**Crystals that contain calcium: calculated density of states near the Fermi level and maximum zone-centre phonon frequency without LO shift**

What follows is a table of 14 crystals that contain calcium with their density of states near the Fermi level and maximum zone-centre phonon frequency without LO shift, each value calculated with PBEsol in the unnamed plane-wave code.

```json
[
  {"crystal": "CaSn2Sb2", "structure": "P-3m1", "DOS within 0.2 eV of the Fermi level (states/eV per atom)": 0.581, "max. phonon at Γ, no LO shift (cm⁻¹)": 120.8},
  {"crystal": "CaHg", "structure": "CsCl type", "DOS within 0.2 eV of the Fermi level (states/eV per atom)": 0.556, "max. phonon at Γ, no LO shift (cm⁻¹)": 133.2},
  {"crystal": "CaHgBiF", "structure": "P4/nmm", "DOS within 0.2 eV of the Fermi level (states/eV per atom)": 0.192, "max. phonon at Γ, no LO shift (cm⁻¹)": 203.4},
  {"crystal": "CaCu2Sn2", "structure": "P4/nmm", "DOS within 0.2 eV of the Fermi level (states/eV per atom)": 0.401, "max. phonon at Γ, no LO shift (cm⁻¹)": 219.8},
  {"crystal": "Ca3MgO", "structure": "Pm-3m", "DOS within 0.2 eV of the Fermi level (states/eV per atom)": 0.604, "max. phonon at Γ, no LO shift (cm⁻¹)": 254.1},
  {"crystal": "CaZnNiP2", "structure": "I-4m2", "DOS within 0.2 eV of the Fermi level (states/eV per atom)": 0.453, "max. phonon at Γ, no LO shift (cm⁻¹)": 305.7},
  {"crystal": "CaCoNiSi2", "structure": "I-4m2", "DOS within 0.2 eV of the Fermi level (states/eV per atom)": 0.728, "max. phonon at Γ, no LO shift (cm⁻¹)": 378.3},
  {"crystal": "CaSi", "structure": "Cmcm", "DOS within 0.2 eV of the Fermi level (states/eV per atom)": 0.464, "max. phonon at Γ, no LO shift (cm⁻¹)": 382.3},
  {"crystal": "Ca6SnBiN2", "structure": "Fm-3m", "DOS within 0.2 eV of the Fermi level (states/eV per atom)": 0.462, "max. phonon at Γ, no LO shift (cm⁻¹)": 392.6},
  {"crystal": "CaMgSi2Ge2", "structure": "R3m", "DOS within 0.2 eV of the Fermi level (states/eV per atom)": 0.210, "max. phonon at Γ, no LO shift (cm⁻¹)": 404.5},
  {"crystal": "Ca2N", "structure": "R-3m", "DOS within 0.2 eV of the Fermi level (states/eV per atom)": 0.299, "max. phonon at Γ, no LO shift (cm⁻¹)": 407.7},
  {"crystal": "BaCaO2", "structure": "R-3m", "DOS within 0.2 eV of the Fermi level (states/eV per atom)": 0.360, "max. phonon at Γ, no LO shift (cm⁻¹)": 537.7},
  {"crystal": "Ca2Ni2O5", "structure": "P4/mmm", "DOS within 0.2 eV of the Fermi level (states/eV per atom)": 0.651, "max. phonon at Γ, no LO shift (cm⁻¹)": 601.5},
  {"crystal": "CaGeCO", "structure": "P3m1", "DOS within 0.2 eV of the Fermi level (states/eV per atom)": 0.939, "max. phonon at Γ, no LO shift (cm⁻¹)": 770.7}
]
```

Sorting the table by density of states near the Fermi level does not bring the maximum zone-centre phonon frequency without LO shift into any recognisable order. The density of states near the Fermi level ranges from 0.192 states/eV per atom for CaHgBiF up to 0.939 states/eV per atom for CaGeCO.